Each of the 9 crystals of space group P6_3/mmc in this table has its maximum zone-centre phonon frequency without LO shift and minimum optical phonon frequency from a PBE calculation run in GPAW.

| crystal | max. phonon at Γ, no LO shift (cm⁻¹) | min. optical phonon at Γ (cm⁻¹) |
|---|---|---|
| Sn2SN2 | 553.2 | -72 |
| NaLiTe2 | 176.8 | -33 |
| CsMgCl3 | 362.4 | 29 |
| KNbSe2 | 297.6 | 38 |
| WP2 | 560.1 | 72 |
| Ru | 221.3 | 105 |
| TaC | 698.3 | 171 |
| NbC | 668.0 | 236 |
| VC | 718.6 | 319 |

- No other crystal in the table reaches the minimum optical phonon frequency of VC, 319 cm⁻¹, and none falls below that of Sn2SN2, -72 cm⁻¹.
- Sorting the table by maximum zone-centre phonon frequency without LO shift reveals a broad trend: crystals with a higher maximum zone-centre phonon frequency without LO shift mostly have a higher minimum optical phonon frequency too.
- The rule does not hold for every pair. Sn2SN2 has a higher maximum zone-centre phonon frequency without LO shift than Ru (553.2 cm⁻¹ against 221.3 cm⁻¹), yet a lower minimum optical phonon frequency (-72 cm⁻¹ against 105 cm⁻¹).
- Down a group, the minimum optical phonon frequency declines at each step in this series: VC 319 cm⁻¹, NbC 236 cm⁻¹, TaC 171 cm⁻¹.
- Splitting the table helps: the 3 entries that contain carbon average 242 cm⁻¹ in minimum optical phonon frequency, the remaining ones 23 cm⁻¹.

Where the table lists a frequency below zero, the frequency is in fact imaginary. The structure in this form is therefore not stable.